# Computed bulk modulus, Poisson's ratio and density for crystals that contain lead

For 18 crystals that contain lead, the table gives the bulk modulus, Poisson's ratio and density obtained from MACE-MPA-0 calculations in MACE 0.3.16. Unlike the other columns, the mean atomic mass comes from the formula rather than from the calculations.

```
crystal,structure,bulk modulus (GPa),mean atomic mass (u),Poisson's ratio,density (g/cm³)
Cs4CaPb3Br12,Im-3m,19.9,107.61,0.3146,4.2
Ge5Sn4Pb,R3m,42.2,104.52,0.3433,5.8
SiGePb,Cm,46.3,102.64,0.3446,6.2
PbAs2O6,P-31m,104.0,50.34,0.2839,6.3
PbSbPO6,P312,106.7,50.66,0.2923,6.3
Ga4SiPb,R3m,40.5,85.70,0.4258,6.5
Sn8Pb2Te8SeS,Cmmm,38.1,124.80,0.2815,6.5
ZrPbSeO2,P4/mmm,101.0,81.88,0.3049,6.9
GeSn3Pb4,Cm,30.4,157.19,0.3832,7.0
GeSn2Pb3,Imm2,28.0,155.27,0.3710,7.0
CaGe2PbO6,Fm-3m,172.7,48.85,0.2583,7.0
Ba2Sn3PbO9,P4/mmm,135.8,65.47,0.2520,7.5
Zr2SnPb3O9,Cm,114.0,71.12,0.3139,7.9
TiSiPb2O6,Fm-3m,187.4,58.63,0.2954,8.4
ZnCuPb2O6,R3,123.3,63.93,0.3795,8.5
Mn2AlGaPb2,P4mm,36.3,103.50,0.2597,8.6
GePb6C5,P31m,69.2,114.66,0.2938,9.2
AgAuPb2,Heusler,50.5,179.81,0.4560,12.1
```

Of all entries, TiSiPb2O6 shows the highest bulk modulus and Cs4CaPb3Br12 the lowest, with 187.4 GPa and 19.9 GPa respectively. Crystals with a higher mean atomic mass mostly have a lower bulk modulus. An exception is AgAuPb2 against Cs4CaPb3Br12: AgAuPb2 has the higher mean atomic mass of the two (179.81 u against 107.61 u), yet its bulk modulus of 50.5 GPa is higher than that of Cs4CaPb3Br12 (19.9 GPa). On average, the bulk modulus is 130.6 GPa for the 8 crystals that contain oxygen and 40.1 GPa for the rest.